# Crystals of four elements: minimum direct gap and effective electron mass

Here we give the minimum direct gap and effective electron mass of 9 crystals of four elements. The values come from r2SCAN calculations in Quantum ESPRESSO. The crystal structures were relaxed beforehand with PBEsol. The mean atomic mass is not a calculated result. It follows from the formula.

```
crystal       structure  minimum direct gap (eV)  mean atomic mass (u)  electron mass (mₑ)
Ba2NiPtO6          P3m1                     1.25                    62               2.156
LaYAl2O6            R32                     5.32                    38               1.641
Ca2NiPtO6         P-3m1                     1.35                    43               1.119
K2ZnC2O6           R-3m                     3.68                    24               0.639
Na2TaNbO6            R3                     2.96                    42               0.624
Li2La2Ti3O10     I4/mmm                     2.80                    35               0.619
Na2La2Ti3O10     I4/mmm                     2.82                    37               0.618
CaZn2CdO4          Amm2                     1.23                    43               0.242
MgZn2Cd3S6         P3m1                     1.88                    57               0.189
```

We see no clear link between the effective electron mass and the minimum direct gap in these data.